Minimum direct gap, effective electron mass and mean nearest-neighbour distance calculated for crystals that contain bismuth

The following table gives the minimum direct gap, effective electron mass and mean nearest-neighbour distance of 6 crystals that contain bismuth, as calculated in SIESTA with vdW-DF-cx.

| crystal | structure | minimum direct gap (eV) | electron mass (mₑ) | mean nearest-neighbour distance (Å) |
|---|---|---|---|---|
| GeBi4Te7 | P-3m1 | 0.431 | 0.114 | 3.081 |
| LiBiSO | P4/nmm | 1.450 | 0.254 | 2.403 |
| InBiO3 | C2/m | 1.698 | 0.280 | 2.196 |
| LiBiO3 | R-3 | 1.019 | 0.313 | 2.120 |
| TaPb2BiO6 | Pmm2 | 1.526 | 0.520 | 2.102 |
| NbBiO4 | Cmmm | 1.458 | 0.536 | 2.048 |

If the table is sorted by effective electron mass in ascending order, it is sorted by mean nearest-neighbour distance in descending order, with no crystal out of place. The mean nearest-neighbour distance ranges from 2.048 Å for NbBiO4 to 3.081 Å for GeBi4Te7.